The table below lists the band gap, elastic constant C12 and mean nearest-neighbour distance of 6 crystals that contain bromine, all calculated with PW91 in SIESTA.

| crystal | structure | band gap (eV) | C12 (GPa) | mean nearest-neighbour distance (Å) |
|---|---|---|---|---|
| KHfPBr2 | P-6m2 | 0.4 | 54.5 | 2.7420 |
| Na3LiBr4 | P-43m | 4.4 | 13.2 | 2.7147 |
| Na3CuBr4 | P-43m | 1.9 | 21.1 | 2.6204 |
| Na3BrCl2 | P-6m2 | 4.0 | 18.6 | 2.8873 |
| ScV2BrN2 | P-6m2 | 0.0 | 56.2 | 2.1176 |
| SrBr2 | fluorite | 4.3 | 14.8 | 3.2263 |

The elastic constant C12 ranges from 13.2 GPa for Na3LiBr4 up to 56.2 GPa for ScV2BrN2. You can check that sorting by band gap gives precisely the reverse sequence of sorting by elastic constant C12.